Crystals of space group I4_1/amd: longitudinal speed of sound and elastic constant C13

Listed below are 11 crystals of space group I4_1/amd together with their longitudinal speed of sound and elastic constant C13, each obtained from a MACE-MPA-0 calculation in MACE.

```
crystal  longitudinal speed of sound (km/s)  C13 (GPa)
TaBO4                                   7.7     186.87
MoB2                                    8.1     174.81
TaAlO4                                  6.9     144.78
TaGaO4                                  6.7     140.99
FeCu                                    5.2     134.64
ThSiO4                                  6.0     113.12
ThGeO4                                  5.6     109.71
LaAsO4                                  5.6      82.81
LaNO4                                   5.0      75.55
SrCrO4                                  4.7      37.15
LiInSe2                                 3.5      18.85
```

Crystals with a higher longitudinal speed of sound tend, on the whole, to have a higher elastic constant C13 as well. An exception is ThGeO4 compared with FeCu: although the longitudinal speed of sound of ThGeO4 is higher (5.6 km/s against 5.2 km/s), its elastic constant C13 is lower (109.71 GPa against 134.64 GPa). Averaged over the 3 crystals that contain tantalum, the elastic constant C13 is 157.55 GPa. For the remaining crystals the average is 93.33 GPa. The highest elastic constant C13 in the table belongs to TaBO4 (186.87 GPa). The lowest elastic constant C13 belongs to LiInSe2 (18.85 GPa).